**Computed maximum gap near the Fermi level and substitution energy of selenium-doped crystals**

We consider 18 selenium-doped crystals. Their maximum gap near the Fermi level and substitution energy were computed in VASP 6.6.1 at the r2SCAN level and are listed below.

| crystal | crystal structure | defect | max. gap near the Fermi level (eV) | substitution energy (eV) |
|---|---|---|---|---|
| SrTiO3 | I4/mcm | Se-doped, cell of 40 atoms | 1.2 | 9.58 |
| AlAgO2 | R-3m | Se-doped, cell of 52 atoms | 1.7 | 5.45 |
| Y3BiO3 | C2/m | Se-doped, cell of 28 atoms | 0.5 | 3.62 |
| MgZn3O4 | P3m1 | Se-doped, cell of 32 atoms | 0.8 | 3.43 |
| InAs | zinc blende | Se-doped, cell of 32 atoms | 0.6 | 3.21 |
| Ac2BrClO2 | P4mm | Se-doped, cell of 24 atoms | 3.5 | 3.10 |
| Cs2IF | P4/mbm | Se-doped, cell of 32 atoms | 2.4 | 2.23 |
| HgTe | zinc blende | Se-doped, cell of 32 atoms | 0.3 | 1.51 |
| Cs2TeI6 | Fm-3m | Se-doped, cell of 36 atoms | 1.4 | 1.03 |
| ZrHfSn2S8 | C2/m | Se-doped, cell of 24 atoms | 0.6 | 0.29 |
| LaCuSO | P4/nmm | Se-doped, cell of 32 atoms | 2.0 | 0.21 |
| Al5InSb6 | Pm | Se-doped, cell of 24 atoms | 0.5 | 0.21 |
| Ag2GeS3 | Cmc2_1 | Se-doped, cell of 48 atoms | 0.9 | 0.19 |
| MgCd5S6 | P3m1 | Se-doped, cell of 36 atoms | 1.7 | 0.14 |
| CdZnS2 | P3m1 | Se-doped, cell of 36 atoms | 1.9 | 0.12 |
| CdHgS2 | Pna2_1 | Se-doped, cell of 32 atoms | 0.7 | 0.03 |
| Rb2Te | antifluorite | Se-doped, cell of 24 atoms | 2.2 | −0.09 |
| GaCuTe2 | I-42d | Se-doped, cell of 32 atoms | 0.7 | −0.31 |

Here the maximum gap near the Fermi level does not follow the substitution energy in any clear way. Among these crystals, the maximum gap near the Fermi level of Se-doped Ac2BrClO2 is largest, namely 3.5 eV. That of Se-doped HgTe is smallest, namely 0.3 eV.

All defects considered here are neutral. Energies are given for atoms exchanged with the pure elements.